# Distance to the site's neighbours and substitution energy for a set of indium-doped crystals

The distance to the site's neighbours and substitution energy shown below were computed for 20 indium-doped crystals using PBEsol in VASP.

<table>
<tr><th>crystal</th><th>crystal structure</th><th>defect</th><th>mean distance to neighbours (Å)</th><th>substitution energy (eV)</th></tr>
<tr><td>CdSnP2</td><td>R3m</td><td>In-doped, cell of 28 atoms</td><td>2.54</td><td>-0.336</td></tr>
<tr><td>CdS</td><td>rock salt</td><td>In-doped, cell of 32 atoms</td><td>2.67</td><td>-0.246</td></tr>
<tr><td>Sn2TeSe</td><td>R-3m</td><td>In-doped, cell of 28 atoms</td><td>3.05</td><td>0.200</td></tr>
<tr><td>Ta6SnPb</td><td>Pm-3</td><td>In-doped, cell of 32 atoms</td><td>2.93</td><td>-0.499</td></tr>
<tr><td>ScTe</td><td>NiAs type</td><td>In-doped, cell of 36 atoms</td><td>3.07</td><td>2.337</td></tr>
<tr><td>ZnBe3SeO3</td><td>Pm</td><td>In-doped, cell of 32 atoms</td><td>2.23</td><td>1.403</td></tr>
<tr><td>SiGeSnN4</td><td>Pm</td><td>In-doped, cell of 28 atoms</td><td>2.10</td><td>1.515</td></tr>
<tr><td>SnAsSe3</td><td>–</td><td>In-doped, sheet, cell of 30 atoms</td><td>2.86</td><td>0.141</td></tr>
<tr><td>Hg2TeSe</td><td>R3m</td><td>In-doped, cell of 28 atoms</td><td>2.71</td><td>-0.331</td></tr>
<tr><td>KNiF3</td><td>cubic perovskite</td><td>In-doped, cell of 30 atoms</td><td>2.09</td><td>-0.847</td></tr>
<tr><td>Mg3B2O6</td><td>Pnnm</td><td>In-doped, cell of 44 atoms</td><td>2.32</td><td>5.251</td></tr>
<tr><td>WN</td><td>P6_3mc</td><td>In-doped, cell of 32 atoms</td><td>2.31</td><td>3.459</td></tr>
<tr><td>MgAl2</td><td>I4_1/amd</td><td>In-doped, +1.5% biaxial strain in the (001) plane, cell of 24 atoms</td><td>2.83</td><td>0.306</td></tr>
<tr><td>NbSiC2</td><td>R3m</td><td>In-doped, cell of 28 atoms</td><td>2.23</td><td>1.486</td></tr>
<tr><td>NaZrAl4</td><td>Pm</td><td>In-doped, cell of 24 atoms</td><td>3.08</td><td>0.045</td></tr>
<tr><td>LiGaPb2O6</td><td>P-31m</td><td>In-doped, cell of 30 atoms</td><td>2.19</td><td>-0.325</td></tr>
<tr><td>Be3CdO4</td><td>Pm</td><td>In-doped, cell of 32 atoms</td><td>2.18</td><td>0.296</td></tr>
<tr><td>GaAlN2</td><td>P3m1</td><td>In-doped, cell of 32 atoms</td><td>2.09</td><td>1.826</td></tr>
<tr><td>TaSn3Se8</td><td>–</td><td>In-doped, sheet, cell of 24 atoms</td><td>2.77</td><td>-0.141</td></tr>
<tr><td>Si4GeC3</td><td>Amm2</td><td>In-doped, cell of 32 atoms</td><td>2.27</td><td>-0.115</td></tr>
</table>

Among these crystals, In-doped Mg3B2O6 has the highest substitution energy, at 5.251 eV, while In-doped KNiF3 has the lowest, at -0.847 eV. Within this table, the substitution energy and the distance to the site's neighbours show no clear relation to each other. The 3 crystals that contain nitrogen have a mean substitution energy of 2.267 eV, compared with 0.507 eV for the rest.